**Crystals of space group Amm2 compared by density of states near the Fermi level, mean nearest-neighbour distance and formation energy**

None of the numbers in this table were measured. They are the density of states near the Fermi level, mean nearest-neighbour distance and formation energy of 12 crystals of space group Amm2, computed with PBEsol in the unnamed code.

```
crystal,DOS within 0.2 eV of the Fermi level (states/eV per atom),mean nearest-neighbour distance (Å),formation energy (eV/atom)
Ag5RhMo2,1.0,2.687,0.528
SiGe3SnPb2C,0.2,2.351,0.499
Au2GeSbP,0.4,2.438,0.184
Cu2AuSn,0.3,2.666,-0.016
Ga3Au,0.4,2.675,-0.064
Y2AlRe2Sb,0.7,2.716,-0.264
FeNiB2,0.5,1.950,-0.398
NbW2CN2,0.3,2.174,-0.544
Ta2W3CN4,0.3,2.190,-0.676
HfTa3CN3,0.3,2.183,-1.190
Zr3HfCN3,0.3,2.268,-1.711
ZrRuPb2O6,0.4,2.082,-1.730
```

As a rule of thumb, the formation energy follows the mean nearest-neighbour distance here. A crystal whose mean nearest-neighbour distance is larger mostly has a formation energy that is higher. One exception is Y2AlRe2Sb. Its mean nearest-neighbour distance of 2.716 Å is larger than the 2.351 Å of SiGe3SnPb2C, but its formation energy, at −0.264 eV/atom, is lower than that of SiGe3SnPb2C, at 0.499 eV/atom. The tendency does not hold for Zr3HfCN3 and FeNiB2 either. Here Zr3HfCN3 is the crystal with the larger mean nearest-neighbour distance, 2.268 Å as opposed to 1.950 Å, while its formation energy (−1.711 eV/atom) is lower than that of FeNiB2 (−0.398 eV/atom). It is worth keeping in mind that such calculations cannot tell whether every one of these crystals can be produced. Some of them are known only from theory.